Table of volume per atom and maximum zone-centre phonon frequency without LO shift for crystals of two elements

The table lists volume per atom and maximum zone-centre phonon frequency without LO shift for 11 crystals of two elements, calculated with optB88-vdW in SIESTA.

| crystal | structure | volume per atom (Å³) | max. phonon at Γ, no LO shift (cm⁻¹) |
|---|---|---|---|
| InBr | CsCl type | 31.81 | 31.34 |
| Al3Ag | Cu3Au type | 17.36 | 252.35 |
| WSi2 | I4/mmm | 13.98 | 425.10 |
| VSi2 | I4/mmm | 13.14 | 387.33 |
| RhPb | P6/mmm | 22.10 | 192.94 |
| HfSe2 | P6_3/mmc | 25.65 | 225.62 |
| MoSi2 | I4/mmm | 13.95 | 413.29 |
| SnSe | Pnma | 28.57 | 173.48 |
| HfZn | CsCl type | 17.59 | 173.26 |
| Al2Ru | I4/mmm | 14.28 | 441.20 |
| Al3Mo | I4/mmm | 15.44 | 359.18 |

The volume per atom and the maximum zone-centre phonon frequency without LO shift tend to move in opposite directions: a larger volume per atom usually comes with a lower maximum zone-centre phonon frequency without LO shift. The tendency does not hold for Al2Ru and VSi2. The volume per atom of Al2Ru is larger, at 14.28 Å³ against 13.14 Å³, but its maximum zone-centre phonon frequency without LO shift is higher: 441.20 cm⁻¹ against 387.33 cm⁻¹. Of all entries, InBr has the largest volume per atom (31.81 Å³) and VSi2 the smallest volume per atom (13.14 Å³). For the 3 crystals that contain silicon, the mean volume per atom is 13.69 Å³. For all other crystals it is 21.60 Å³.